The band gaps shown here were calculated for 11 crystals of space group Cm with VASP 6.6.1 at the PBE level. Mean atomic mass follows from the formula alone and is not a result of the calculations.

| crystal | mean atomic mass (u) | band gap (eV) |
|---|---|---|
| PbSe | 143.1 | 0.5 |
| PbS | 119.6 | 0.6 |
| PbO | 111.6 | 0.2 |
| Ag3Ru17 | 102.1 | 0.0 |
| TaBi3O7 | 83.6 | 1.9 |
| InCuO | 64.8 | 0.0 |
| AlIn2B2As | 58.9 | 0.0 |
| Mg5As | 32.7 | 0.0 |
| TiO2 | 26.6 | 2.9 |
| Sc3Al13N16 | 22.2 | 3.7 |
| Be4S | 13.6 | 0.0 |

The values PbO 0.2 eV, PbS 0.6 eV, PbSe 0.5 eV show that the band gap is not monotonic down the group. Band gap and mean atomic mass do not appear to be linked in any clear way here.